The table lists bulk modulus, Young's modulus and minimum optical phonon frequency for 18 crystals that contain phosphorus. All values were calculated with GFN1-xTB in tblite 0.8.0.

```
crystal      structure  bulk modulus (GPa)  Young's modulus (GPa)  min. optical phonon at Γ (cm⁻¹)
B4PN3            P-43m               292.7                 566.70                            456.8
InB3P4           I-42m               120.2                 159.76                            108.0
B7As2P3N2         Imm2               187.5                 330.59                            104.6
AlGa2P3           Imm2                69.3                  96.80                             89.8
AlGa2P3          I-4m2                69.3                  96.14                             87.4
Al2AsP           I-42d                68.8                  87.18                             82.3
Al2GaIn2P5          C2                70.8                  85.00                             80.0
Al3AsP2           P3m1                69.4                  88.65                             60.2
Al4GaP5            R3m                68.6                  96.64                             58.4
Al2GaIn2P5          Cm                71.0                  85.28                             56.3
AlGa2BiP4           Pm                57.0                  75.98                             54.3
Al3Ga3As4P2         Cm                63.7                  82.87                             50.8
Al3GaInP5          R3m                70.0                  88.37                             44.7
AlGa3InP5          R3m                70.8                  92.14                             41.5
Ga2InAs2P        I-4m2                63.4                  70.38                             39.2
Al4In4P7N           Cm                68.2                  76.28                             38.9
Al6As5P           P3m1                68.4                  76.99                             36.6
Al2Ga5As5P2        R3m                60.4                  81.00                             31.0
```

B4PN3 has the highest minimum optical phonon frequency in the table, 456.8 cm⁻¹. Al2Ga5As5P2 has the lowest, 31.0 cm⁻¹. Crystals with a higher Young's modulus mostly have a higher minimum optical phonon frequency as well. The tendency does not always hold. For AlGa3InP5, the Young's modulus is higher than for Al2GaIn2P5 (C2) (92.14 GPa against 85.00 GPa), and still its minimum optical phonon frequency is lower (41.5 cm⁻¹ against 80.0 cm⁻¹).